## Table of elastic constant C11 and formation energy for crystals of four elements

The table below gives calculated elastic constant C11 and formation energy for 10 crystals of four elements, obtained with PET-OMat-S as implemented in UPET.

```
crystal,C11 (GPa),formation energy (eV/atom)
HfMo2CN2 (P3m1),455,-0.56
NbRuCN (R3m),496,-0.22
Mn2CoNi12Pd (I4/mmm),324,-0.04
AlGa2AsN2 (P3m1),174,-0.29
Ba2AlPSe6 (P4/mmm),92,-0.87
CrInCoCu (P4mm),126,0.32
Mg5TeSe2S2 (I-4m2),72,-1.22
Mg8Te3SeS4 (P3m1),66,-1.15
Al3Ga2SbAs4 (I-4m2),114,-0.34
MgCd2SeS2 (P3m1),77,-0.87
```

The highest elastic constant C11 in the table belongs to NbRuCN (496 GPa), and the lowest to Mg8Te3SeS4 (66 GPa). In most cases, the entries with a higher elastic constant C11 are also those with a higher formation energy.

One counter-example is HfMo2CN2, whose elastic constant C11 of 455 GPa is higher than the 126 GPa of CrInCoCu. Even so, its formation energy is lower, at −0.56 eV/atom compared with 0.32 eV/atom. Taking only the 3 crystals that contain nitrogen, the mean elastic constant C11 comes to 375 GPa. The other crystals give a mean of 124 GPa.